Data for aluminium vacancies: maximum atomic spin moment, defect formation energy, maximum shift of a host atom and outward shift of the neighbours

The table below lists the maximum atomic spin moment, defect formation energy, maximum shift of a host atom and outward shift of the neighbours of 14 aluminium vacancies, as I calculated them with PBEsol in VASP 6.6.1.

```
crystal     crystal structure                                                                  defect  max. spin moment of an atom (μB)  defect formation energy (eV)  max. shift of a host atom (Å)  mean outward shift of neighbours (Å)
Ti2AlNi2Sb                R3m                                            Al vacancy, cell of 23 atoms                               0.1                           4.2                          0.057                                  0.05
Al2CS                     R3m                              Al vacancy (3-fold site), cell of 27 atoms                               0.1                           6.1                          0.318                                  0.32
AlBN2                   P-4m2                                            Al vacancy, cell of 63 atoms                               0.2                           7.0                          0.143                                  0.03
Ba2TaAlO6              P4/mmm                                            Al vacancy, cell of 39 atoms                               0.3                          10.5                          0.220                                  0.22
Al2CdS4                   I-4                              Al vacancy (site 2 of 2), cell of 34 atoms                               0.4                           6.7                          0.088                                 −0.01
AlNi3              Cu3Au type                                            Al vacancy, cell of 31 atoms                               0.4                           2.1                          0.039                                 −0.04
AlCl3                       –                                     Al vacancy, sheet, cell of 31 atoms                               0.4                           8.4                          0.733                                 −0.01
MgZnAl4O8               F-43m                                            Al vacancy, cell of 27 atoms                               0.4                          12.0                          0.225                                  0.19
AlInTeC                   R3m                                            Al vacancy, cell of 27 atoms                               0.4                           3.0                          0.376                                  0.38
AlN                  wurtzite  Al vacancy, −0.5% biaxial strain in the (0001) plane, cell of 35 atoms                               0.4                           6.6                          0.217                                  0.18
AlGa2N3                  Imm2                                            Al vacancy, cell of 29 atoms                               0.4                           9.4                          0.240                                  0.21
AlGaIn2N4                 I-4                                            Al vacancy, cell of 31 atoms                               0.4                           9.5                          0.255                                  0.25
GaAlN2                   P3m1                                            Al vacancy, cell of 35 atoms                               0.4                           9.4                          0.233                                  0.23
La3Al3N2O6                 Cm                              Al vacancy (4-fold site), cell of 27 atoms                               0.8                           8.5                          0.840                                  0.43
```

In most pairs of crystals, the one with the larger maximum shift of a host atom also has the larger outward shift of the neighbours. The tendency does not hold for the Al vacancy in AlCl3 and the Al vacancy in Ba2TaAlO6. The maximum shift of a host atom of the Al vacancy in AlCl3 is larger (0.733 Å against 0.220 Å), but its outward shift of the neighbours (−0.01 Å) is smaller than that of the Al vacancy in Ba2TaAlO6 (0.22 Å). The maximum shift of a host atom of the Al vacancy in La3Al3N2O6, 0.840 Å, is the largest in the table, and that of the Al vacancy in AlNi3, 0.039 Å, is the smallest.